The table lists 8 films that contain oxygen. For each crystal it gives the band gap and electron affinity. All values were calculated with PBE+D3(BJ) in GPAW. A separate relaxation with PBE gave the crystal structures.

```
crystal      crystal structure    film  band gap (eV)  electron affinity (eV)
SnO2(101)               rutile  10.8 Å            0.5                     6.6
AlInO3(001)               C2/m  11.7 Å            0.8                     5.5
GeSnO4(010)           P2_12_12   7.7 Å            1.1                     6.0
SiO2(001)               rutile   4.0 Å            2.0                     5.0
GeO2(001)             P4_2/mnm   5.8 Å            2.3                     5.8
Ga2O3(0001)               R-3c   9.1 Å            2.6                     4.2
Al2O3(010)                Pnnm  14.6 Å            3.2                     4.2
SiGeO4(110)             C222_1  15.2 Å            4.1                     4.1
```

The band gap ranges from 0.5 eV to 4.1 eV. The low end is SnO2(101). The high end is SiGeO4(110). The band gap mostly falls as the electron affinity grows. A few crystals may break this pattern. GeSnO4(010) and AlInO3(001) go against this tendency. GeSnO4(010) has the larger electron affinity, 6.0 eV against 5.5 eV. Yet its band gap is larger, 1.1 eV against 0.8 eV.